# Films that contain hafnium and their mean nearest-neighbour distance and surface energy

Below are the mean nearest-neighbour distance and surface energy of 14 films that contain hafnium. All values were calculated with PET-OMat-S using UPET 0.3.1.

| crystal | crystal structure | film | mean nearest-neighbour distance (Å) | surface energy (J/m²) |
|---|---|---|---|---|
| ZrHfTi2O8(100) | I-4m2 | 10.2 Å | 1.87 | 0.66 |
| SrHf5(110) | P2/m | 5.6 Å | 2.91 | 0.87 |
| SrHfRu2Ge2(100) | Pmn2_1 | 6.6 Å | 2.58 | 1.07 |
| HfTi4N5(010) | Immm | 6.4 Å | 2.10 | 1.10 |
| HfGa(11-20) | WC type | 10.9 Å | 2.83 | 1.26 |
| HfNiSiGe(100) | Pmn2_1 | 7.8 Å | 2.45 | 1.29 |
| ScHfCu2(110) | P4/mmm | 9.0 Å | 2.64 | 1.34 |
| HfNiSi2(100) | Pmn2_1 | 3.8 Å | 2.40 | 1.39 |
| HfCo(110) | CsCl type | 8.9 Å | 2.62 | 1.51 |
| HfTaC2(110) | P4/mmm | 4.5 Å | 2.19 | 1.60 |
| ZrHfC2(110) | P4/mmm | 9.3 Å | 2.29 | 1.66 |
| Hf2Ag(100) | I4/mmm | 8.0 Å | 2.96 | 1.81 |
| Hf2NbN3(001) | Immm | 19.0 Å | 2.20 | 2.27 |
| HfSi(100) | Pnma | 6.8 Å | 2.56 | 2.31 |

Of the crystals in the table, Hf2Ag(100) has the largest mean nearest-neighbour distance, at 2.96 Å, and ZrHfTi2O8(100) the smallest, at 1.87 Å. We see no clear relation between the mean nearest-neighbour distance and the surface energy in this table. The mean nearest-neighbour distance barely separates SrHfRu2Ge2(100) from HfSi(100), at 2.58 Å and 2.56 Å, while the surface energy does, at 1.07 J/m² and 2.31 J/m².